Results for films with (001) faces that contain silicon: surface energy and mean nearest-neighbour distance

The table lists the surface energy and mean nearest-neighbour distance of 16 films with (001) faces that contain silicon. All values were calculated with PBEsol in Quantum ESPRESSO 7.5.

```json
[
  {"crystal": "SiO2(001)", "crystal structure": "P4_12_12", "film": "8.8 Å", "surface energy (J/m²)": 2.05, "mean nearest-neighbour distance (Å)": 1.59},
  {"crystal": "TiSiO4(001)", "crystal structure": "P2/c", "film": "4.5 Å", "surface energy (J/m²)": 1.33, "mean nearest-neighbour distance (Å)": 1.76},
  {"crystal": "ZnSiO3(001)", "crystal structure": "C2/m", "film": "5.5 Å", "surface energy (J/m²)": 0.91, "mean nearest-neighbour distance (Å)": 1.77},
  {"crystal": "BaSiN2(001)", "crystal structure": "Cmce", "film": "11.3 Å", "surface energy (J/m²)": 1.46, "mean nearest-neighbour distance (Å)": 1.96},
  {"crystal": "CoSi(001)", "crystal structure": "P2_13", "film": "4.4 Å", "surface energy (J/m²)": 2.21, "mean nearest-neighbour distance (Å)": 2.26},
  {"crystal": "Fe2SiGe(001)", "crystal structure": "P2_1", "film": "4.5 Å", "surface energy (J/m²)": 2.08, "mean nearest-neighbour distance (Å)": 2.30},
  {"crystal": "PdRuSi2(001)", "crystal structure": "P2_1", "film": "4.7 Å", "surface energy (J/m²)": 1.43, "mean nearest-neighbour distance (Å)": 2.41},
  {"crystal": "PdSi(001)", "crystal structure": "Pnma", "film": "9.1 Å", "surface energy (J/m²)": 1.81, "mean nearest-neighbour distance (Å)": 2.42},
  {"crystal": "TiSi(001)", "crystal structure": "Pnma", "film": "7.4 Å", "surface energy (J/m²)": 2.71, "mean nearest-neighbour distance (Å)": 2.44},
  {"crystal": "W2MoSi6(001)", "crystal structure": "C222", "film": "6.6 Å", "surface energy (J/m²)": 2.34, "mean nearest-neighbour distance (Å)": 2.52},
  {"crystal": "HfSi2(001)", "crystal structure": "Cmcm", "film": "9.1 Å", "surface energy (J/m²)": 1.72, "mean nearest-neighbour distance (Å)": 2.52},
  {"crystal": "ZrPtSi(001)", "crystal structure": "Pnma", "film": "11.3 Å", "surface energy (J/m²)": 2.60, "mean nearest-neighbour distance (Å)": 2.55},
  {"crystal": "HfPdSi(001)", "crystal structure": "Pnma", "film": "15.0 Å", "surface energy (J/m²)": 2.63, "mean nearest-neighbour distance (Å)": 2.55},
  {"crystal": "ScSi(001)", "crystal structure": "Cmcm", "film": "9.1 Å", "surface energy (J/m²)": 1.60, "mean nearest-neighbour distance (Å)": 2.56},
  {"crystal": "WMo2Si2Ge4(001)", "crystal structure": "C2/m", "film": "18.7 Å", "surface energy (J/m²)": 1.67, "mean nearest-neighbour distance (Å)": 2.60},
  {"crystal": "SrSi2(001)", "crystal structure": "P4_132", "film": "8.1 Å", "surface energy (J/m²)": 0.97, "mean nearest-neighbour distance (Å)": 2.62}
]
```

Knowing the mean nearest-neighbour distance of a crystal in this table says little about its surface energy. The crystals that contain oxygen number 3. They have a mean surface energy of 1.43 J/m². For the rest it is 1.94 J/m².